For 11 crystals of two elements, the table lists volume per atom, minimum optical phonon frequency and minimum direct gap as calculated at the PBEsol level in VASP.

```
crystal          volume per atom (Å³)  min. optical phonon at Γ (cm⁻¹)  minimum direct gap (eV)
SrF2 (P-62m)                     14.4                            59.62                     6.77
BaS (P6_3/mmc)                   38.4                            62.42                     2.50
La2O3 (P-3m1)                    15.9                           103.92                     3.87
SiO2 (I4_1/amd)                   8.7                           337.26                     6.74
PdP2 (C2/c)                      16.4                           117.94                     0.60
TiO2 (Pbca)                      10.7                           122.74                     2.32
MgTe (P6_3mc)                    33.4                            28.44                     2.36
SiC3 (P-4m2)                      7.9                           469.38                     1.63
GeO2 (P4_2/mnm)                   9.4                           150.71                     1.56
HfO2 (Pca2_1)                    10.9                           123.65                     4.56
ZrS2 (P4_2/nmc)                  20.0                           -47.77                     0.80
```

SiC3 has the highest minimum optical phonon frequency in the table, at 469.38 cm⁻¹, and ZrS2 the lowest, at -47.77 cm⁻¹. Crystals with a higher minimum optical phonon frequency mostly have a smaller volume per atom. BaS goes against this. Its minimum optical phonon frequency is higher than that of ZrS2 (62.42 cm⁻¹ against -47.77 cm⁻¹), yet its volume per atom is larger (38.4 Å³ against 20.0 Å³). PdP2 and SrF2 likewise go against the tendency. Although PdP2 has the higher minimum optical phonon frequency of the two, at 117.94 cm⁻¹ versus 59.62 cm⁻¹ for SrF2, its volume per atom of 16.4 Å³ is larger than that of SrF2, which is 14.4 Å³. I report imaginary phonon frequencies with a minus sign in the table. A structure with such a mode is not stable in this form.